**Computed values of formation energy, minimum optical phonon frequency and maximum zone-centre phonon frequency without LO shift for crystals that contain aluminium**

This table records the formation energy, minimum optical phonon frequency and maximum zone-centre phonon frequency without LO shift calculated for 13 crystals that contain aluminium. SIESTA 5.4.2 was used with LDA throughout.

```
crystal	formation energy (eV/atom)	min. optical phonon at Γ (cm⁻¹)	max. phonon at Γ, no LO shift (cm⁻¹)
Al2SbP (R3m)	-0.300	70.69	422.76
AlCuIr (half-Heusler)	0.086	193.07	294.84
AlIn2Sb2N (I-4m2)	0.043	33.73	365.05
TiAl3 (I4/mmm)	-0.427	206.75	358.44
Al2CuAsS2 (I-4m2)	-0.795	74.54	458.29
NbAl3 (I4/mmm)	-0.436	172.98	369.79
Al4Co2PtRu (Cmmm)	-0.792	120.20	447.37
ScTaAl2As2 (F222)	-0.460	101.22	403.87
AlB2PN2 (Cm)	-0.758	184.57	1404.88
AlGa2SbAs2 (I-4m2)	-0.289	58.48	362.69
AlIn6Sb7 (R3)	-0.103	46.21	297.99
AlCuPt (half-Heusler)	-0.211	181.35	281.87
Al2GeTe4 (R-3m)	-0.086	23.80	285.58
```

Of the crystals in the table, AlCuIr had the highest formation energy, at 0.086 eV/atom, and Al2CuAsS2 the lowest, at -0.795 eV/atom. In most cases, a higher formation energy went with a lower maximum zone-centre phonon frequency without LO shift. One counterexample was AlIn2Sb2N, whose formation energy of 0.043 eV/atom was higher than that of AlCuPt, at -0.211 eV/atom. Its maximum zone-centre phonon frequency without LO shift, 365.05 cm⁻¹, was nevertheless higher than the 281.87 cm⁻¹ found for AlCuPt.